**Formation energies of crystals that contain platinum**

Here are 9 crystals that contain platinum together with their formation energies. These values are calculated, not measured: the method is PBE+D3(BJ), and the program is GPAW. Note the difference in kind here: the mean atomic mass comes from the formula alone, not from the calculations.

```
crystal      structure  mean atomic mass (u)  formation energy (eV/atom)
Zr2Pt3Se8S2      P-3m1                  97.6                     -0.8218
ZrPt3Se7S         P3m1                 105.1                     -0.6522
Pt3Se4S2          C2/m                 107.2                     -0.3939
Pt4TeSe4S3        P3m1                 110.0                     -0.3867
Pt4Te3Se2S3       P3m1                 118.1                     -0.0016
ZrPt3Te3Se5       P3m1                 121.2                     -0.5973
Pt3TeSe5            Cm                 123.1                     -0.3686
Pt2TeSe3          P2/m                 125.8                     -0.3650
PtPb2             P31m                 203.2                     -0.1165
```

Of all the crystals listed, Pt4Te3Se2S3 has the highest formation energy, -0.0016 eV/atom, while Zr2Pt3Se8S2 has the lowest, -0.8218 eV/atom. In most rows, the mean atomic mass is higher when the formation energy is higher. This is a tendency rather than a strict rule. Compare Pt4TeSe4S3 and ZrPt3Te3Se5. Pt4TeSe4S3 has the higher formation energy, -0.3867 eV/atom against -0.5973 eV/atom. But its mean atomic mass, 110.0 u, is lower than the 121.2 u of ZrPt3Te3Se5. If we pick out the 3 crystals that contain zirconium, their mean formation energy is -0.6904 eV/atom, compared with -0.2721 eV/atom for the remaining ones.